Computed defect formation energy and density of states near the Fermi level of point defects in crystals that contain niobium

The table below lists the defect formation energy and density of states near the Fermi level of 15 point defects in crystals that contain niobium, all calculated with PBE in GPAW 26.7.0.

```
crystal	crystal structure	defect	defect formation energy (eV)	DOS within 0.4 eV of the Fermi level (states/eV per atom)
NbPd2MoSi2	Pmn2_1	Pd vacancy (site 1 of 2), cell of 23 atoms	1.5	0.54
Nb2GaC	P6_3/mmc	C vacancy, cell of 31 atoms	2.6	0.48
TaNb3C4	P-6m2	Nb interstitial, cell of 33 atoms	4.2	0.40
NbH2	fluorite	H vacancy, cell of 23 atoms	0.0	0.36
TaNbWP3	P3m1	Nb-on-Ta antisite, cell of 24 atoms	-0.2	0.35
TiTaNbC3	P3m1	Nb-on-Ti antisite, cell of 24 atoms	0.6	0.34
Ta3NbC4	R-3m	Ta vacancy (site 1 of 2), cell of 31 atoms	4.4	0.32
TaNbC2	R-3m	O interstitial, cell of 29 atoms	1.9	0.32
Zr3NbC4	R-3m	Nb vacancy, cell of 31 atoms	7.4	0.28
NbAl10Mo	R-3	Al-on-Mo antisite, cell of 48 atoms	2.3	0.28
TaNbAl6	P4/mmm	Al-on-Ta antisite, cell of 32 atoms	2.4	0.28
NbWSi4	C2/m	W-on-Si antisite (next to 2 Nb, 5 Si and 3 W), cell of 36 atoms	2.7	0.28
Ta2Nb2CN3	P3m1	N-on-C antisite, cell of 32 atoms	-0.9	0.27
NbSF2	P4/mmm	Nb vacancy, cell of 31 atoms	0.8	0.27
TaNbPdS6	–	S vacancy (site 5 of 6), sheet, cell of 26 atoms	1.4	0.26
```

Knowing the defect formation energy of a crystal here does not tell you much about its density of states near the Fermi level, since the two are not related in any obvious way. The Pd vacancy in NbPd2MoSi2 shows the highest density of states near the Fermi level in this set, 0.54 states/eV per atom, and the S vacancy in TaNbPdS6 the lowest, 0.26 states/eV per atom.